Data set of crystals of space group P-3m1 that contain carbon: elastic constant C33, bulk modulus and density

This table lists the elastic constant C33, bulk modulus and density of 13 crystals of space group P-3m1 that contain carbon. All values were calculated with PET-MAD-S 1.6 in UPET.

| crystal | C33 (GPa) | bulk modulus (GPa) | density (g/cm³) |
|---|---|---|---|
| Cs4PdPtC4 | 223 | 34 | 5.022 |
| TiAlMoC | 270 | 148 | 5.587 |
| Ti3V3Al2C4 | 314 | 156 | 4.700 |
| Si2C | 336 | 133 | 2.878 |
| Zr3CN2 | 376 | 215 | 6.955 |
| Ta5MoC6 | 382 | 263 | 13.532 |
| Hf3TaNb2C6 | 428 | 249 | 11.485 |
| Ti3CN2 | 432 | 252 | 5.192 |
| ZrW2C3 | 441 | 287 | 12.302 |
| Al2W4CN | 465 | 226 | 13.207 |
| ZrMoCN | 503 | 253 | 7.531 |
| Nb4CN3 | 637 | 267 | 8.133 |
| V3WC4 | 696 | 257 | 8.384 |

The highest elastic constant C33 here is that of V3WC4, 696 GPa, and the lowest is that of Cs4PdPtC4, 223 GPa. Across the table, a higher bulk modulus tends to go with a higher elastic constant C33. Ta5MoC6 and Al2W4CN are an example where the tendency fails: the bulk modulus of Ta5MoC6 is higher (263 GPa against 226 GPa), and still its elastic constant C33, 382 GPa, is lower than the 465 GPa found for Al2W4CN.